**Densities of states near the Fermi level of crystals of three elements**

Calculated densities of states near the Fermi level for 17 crystals of three elements (rev-vdW-DF2, CP2K 2026.2). All crystal structures had first been relaxed with PBE. Mean atomic mass comes straight from the formula, not from the calculations.

```
crystal            mean atomic mass (u)  DOS within 0.2 eV of the Fermi level (states/eV per atom)
In2Au3Pd3 (R-3m)                  142.5                                                       0.37
AlInBi2 (R-3m)                    139.9                                                       0.61
Pt2SiGe (Pmc2_1)                  122.7                                                       0.25
Al2Au3Pd3 (R-3m)                  120.5                                                       0.36
Pd2Pt4Si3 (Amm2)                  119.7                                                       0.23
YPt2Si2 (P4/nmm)                  107.0                                                       0.49
CuAg5Sn2 (Pmm2)                   105.0                                                       0.29
Hf3CN2 (I4/mmm)                    95.9                                                       0.24
ZrHf4N5 (Immm)                     87.5                                                       0.29
NbW3C4 (P4/mmm)                    86.6                                                       0.48
BaAgO2 (Cmcm)                      69.3                                                       0.17
MgAlAg2 (Heusler)                  66.8                                                       0.21
NbWSi4 (C2/m)                      64.8                                                       0.26
LaRuSi3 (I4mm)                     64.8                                                       0.36
TiNbP2 (Imm2)                      50.7                                                       0.96
Zr3Ti2N5 (C2/m)                    43.9                                                       0.41
Ti4MoC5 (R-3m)                     34.7                                                       0.26
```

Of all entries, TiNbP2 shows the highest density of states near the Fermi level (0.96 states/eV per atom) and BaAgO2 the lowest (0.17 states/eV per atom). No clear trend links the density of states near the Fermi level to the mean atomic mass here. The 3 crystals that contain niobium have a mean density of states near the Fermi level of 0.57 states/eV per atom, the others one of 0.32 states/eV per atom.